## Distance to the site's neighbours, density of states near the Fermi level and substitution energy of point defects in crystals that contain yttrium

The table lists distance to the site's neighbours, density of states near the Fermi level and substitution energy for 8 point defects in crystals that contain yttrium, calculated with HSE06 in the unnamed code.

| crystal | crystal structure | defect | mean distance to neighbours (Å) | DOS within 0.4 eV of the Fermi level (states/eV per atom) | substitution energy (eV) |
|---|---|---|---|---|---|
| YZrN2 | R-3m | Nb-doped, cell of 28 atoms | 2.3171 | 0.2 | 1.7 |
| Y3SnC | Pm-3m | S-doped, cell of 35 atoms | 2.5899 | 0.4 | -1.5 |
| Y5Si3 | P6_3/mcm | Sb-doped, cell of 32 atoms | 3.2663 | 0.4 | -0.8 |
| Y4ScAs5 | I4/m | Ca-doped, cell of 40 atoms | 2.9571 | 0.1 | 0.9 |
| YB4 | P4/mbm | Zr-doped, cell of 40 atoms | 2.7842 | 0.1 | 1.0 |
| YC2 | I4/mmm | La-doped, cell of 24 atoms | 2.7163 | 0.2 | 0.4 |
| YSi2 | I4_1/amd | Ga-doped, cell of 54 atoms | 2.3938 | 0.3 | -0.4 |
| Y4HfN5 | I4/m | B-doped, cell of 30 atoms | 2.4213 | 0.1 | 3.8 |

The substitution energy of B-doped Y4HfN5, 3.8 eV, is the highest in the table. That of S-doped Y3SnC, -1.5 eV, is the lowest. In most cases, the higher the density of states near the Fermi level, the lower the substitution energy. Compare Nb-doped YZrN2 and Ca-doped Y4ScAs5: density of states near the Fermi level 0.2 states/eV per atom against 0.1 states/eV per atom, substitution energy 1.7 eV against 0.9 eV. Here the higher density of states near the Fermi level comes with a substitution energy that is higher.

The energies given are for neutral defects, with the pure elements as the source and sink of exchanged atoms.